Crystals of space group P4/mmm: net spin moments per atom

This table covers 15 crystals of space group P4/mmm. Their net spin moments per atom were calculated with r2SCAN using GPAW 26.7.0. The crystal structures had been relaxed with PBE before these calculations. Mean atomic masses in the table come directly from the formulas, not from the calculations.

| crystal | mean atomic mass (u) | net moment per atom (μB) |
|---|---|---|
| Fe2CoPd | 69.3 | 2.06 |
| Mn3Zn2Tl | 83.3 | 1.93 |
| FeNi | 57.3 | 1.77 |
| Fe2Co2N | 48.7 | 1.77 |
| Fe2CoRhN | 57.5 | 1.66 |
| Mn3Zn2Al | 53.8 | 1.55 |
| MnCd2Cu | 85.8 | 1.00 |
| CoCu | 61.2 | 0.94 |
| FeCo2SnB | 60.6 | 0.77 |
| MnIn2Ni4Re | 88.2 | 0.68 |
| FeCo2SnC | 60.9 | 0.66 |
| MnAl2Ni | 41.9 | 0.65 |
| TiCu | 55.7 | 0.49 |
| V3Zn8Ag | 65.3 | 0.36 |
| TiW | 115.9 | 0.35 |

Between TiW, at 0.35 μB, and Fe2CoPd, at 2.06 μB, lie all other net spin moments per atom of the table. No clear relation between mean atomic mass and net spin moment per atom appears in this table. A mean net spin moment per atom of 1.45 μB holds for the 6 crystals that contain iron. For the remaining crystals it is 0.88 μB. Such calculations leave open whether every crystal here can be made. Several are known only on paper.